I calculated the density of states near the Fermi level and Fermi velocity of 10 crystals that contain selenium with SCAN, using VASP 6.6.1, and the values are collected in the table below. The structures themselves come from an earlier relaxation with r2SCAN. Keep in mind that the mean atomic mass is not a computed result. It is fixed by the composition. Whether all these crystals can be made is not something these calculations reveal, and some of them exist only on paper.

\begin{tabular}{lrrrr}
\hline
crystal & structure & DOS within 0.2 eV of the Fermi level (states/eV per atom) & mean atomic mass (u) & mean Fermi velocity (×10⁵ m/s) \\
\hline
CuSbSe2 & R3m & 0.458 & 85.8 & 4.1 \\
ZnPtTeSe & P4/mmm & 0.297 & 116.8 & 11.0 \\
PtGeTeSe & P4/mmm & 0.358 & 118.6 & 10.6 \\
HgPtTeSe & P4/mmm & 0.486 & 150.6 & 9.4 \\
PdSe & wurtzite & 0.842 & 92.7 & 4.8 \\
PdSe & zinc blende & 0.871 & 92.7 & 6.5 \\
CuGeTeSe & P4/mmm & 0.445 & 85.7 & 6.3 \\
CuSe & zinc blende & 0.792 & 71.3 & 5.4 \\
PtPbTeSe & P4/mmm & 0.402 & 152.2 & 10.1 \\
CdPtTeSe & P4/mmm & 0.334 & 128.5 & 10.1 \\
\hline
\end{tabular}

As far as I can see, Fermi velocity tends to drop as density of states near the Fermi level rises in this set. Compare PdSe (zinc blende) with CuSbSe2. The density of states near the Fermi level of PdSe (zinc blende) is 0.871 states/eV per atom, that of CuSbSe2 0.458 states/eV per atom, but the Fermi velocity of PdSe (zinc blende), 6.5 ×10⁵ m/s, is higher than that of CuSbSe2, 4.1 ×10⁵ m/s. Going down the group, the Fermi velocity falls at every step: ZnPtTeSe 11.0 ×10⁵ m/s, CdPtTeSe 10.1 ×10⁵ m/s, HgPtTeSe 9.4 ×10⁵ m/s. Among the 5 crystals that contain platinum, the mean Fermi velocity is 10.2 ×10⁵ m/s, compared with 5.4 ×10⁵ m/s for the remaining ones.